For 11 crystals that contain carbon, the Poisson's ratio, elastic constant C11, Debye temperature and c-axis product of resistivity and mean free path were calculated with PBE using VASP, and the results are given in the following table.

| crystal | Poisson's ratio | C11 (GPa) | elastic Debye temperature (K) | c-axis product of resistivity and mean free path (×10⁻¹⁶ Ω m²) |
|---|---|---|---|---|
| NbMoCN (P3m1) | 0.241 | 495.3 | 728.7 | 21.839 |
| NbAlC2 (R-3m) | 0.273 | 495.6 | 719.2 | 17.600 |
| Zr2CN (P4/mmm) | 0.207 | 463.8 | 709.8 | 10.804 |
| HfTi2C3 (I4/mmm) | 0.207 | 472.3 | 700.8 | 27.338 |
| Hf2TiC3 (I4/mmm) | 0.203 | 472.6 | 597.4 | 28.702 |
| HfMoCN (P3m1) | 0.250 | 495.1 | 572.2 | 127.592 |
| ZrWC2 (P-6m2) | 0.280 | 526.0 | 546.7 | 15.769 |
| ZrHfCN (P3m1) | 0.245 | 456.3 | 544.7 | 8.377 |
| MoSiC2 (P-4m2) | 0.352 | 319.8 | 528.3 | 9.262 |
| NbSiC2 (P-4m2) | 0.383 | 323.2 | 452.6 | 13.439 |
| TiVC (R3m) | 0.380 | 311.2 | 432.9 | 7.880 |

The c-axis product of resistivity and mean free path ranged from 7.880 ×10⁻¹⁶ Ω m² for TiVC to 127.592 ×10⁻¹⁶ Ω m² for HfMoCN. A higher elastic constant C11 was usually found in the crystals whose c-axis product of resistivity and mean free path was larger. Compared with ZrWC2, Hf2TiC3 had a larger c-axis product of resistivity and mean free path, 28.702 ×10⁻¹⁶ Ω m² against 15.769 ×10⁻¹⁶ Ω m², and yet a lower elastic constant C11, 472.6 GPa against 526.0 GPa, contrary to the tendency. A mean c-axis product of resistivity and mean free path of 52.898 ×10⁻¹⁶ Ω m² was found for the 3 crystals that contain molybdenum, against 16.239 ×10⁻¹⁶ Ω m² for the rest.